**Calculated density and basal-plane Drude plasma energy of crystals that contain titanium**

Using GPAW at the PBEsol level, we have calculated the density and basal-plane Drude plasma energy of 13 crystals that contain titanium. The results are collected in the table below.

```
crystal  structure  density (g/cm³)  basal-plane Drude plasma energy (eV)
TiAl2        P-3m1              3.5                                  5.81
TiAl         P-3m1              3.8                                  5.05
LiTiSe2      P-3m1              5.0                                  4.11
ZrTi2C3      P-3m1              5.7                                  3.43
TiNbC2        R-3m              6.5                                  5.71
TiNbCN        P3m1              6.6                                  4.08
TiGe3       I4/mmm              6.7                                  6.09
HfTiSi2     P4/mmm              6.7                                  2.29
Ti2RuMo     P4/mmm              8.3                                  6.92
HfTi       WC type              9.7                                  3.91
TiTaC2        R-3m             10.0                                  6.12
TiTaMo2       P4mm             10.9                                  6.87
TiTaAlW       P4mm             11.3                                  3.12
```

Values of the basal-plane Drude plasma energy range from 2.29 eV for HfTiSi2 to 6.92 eV for Ti2RuMo. Within this set, the density shows no evident dependence on the basal-plane Drude plasma energy. Comparing TiGe3 with TiTaC2, the basal-plane Drude plasma energy is almost unchanged (6.09 eV and 6.12 eV), yet the density separates them clearly, with 6.7 g/cm³ and 10.0 g/cm³.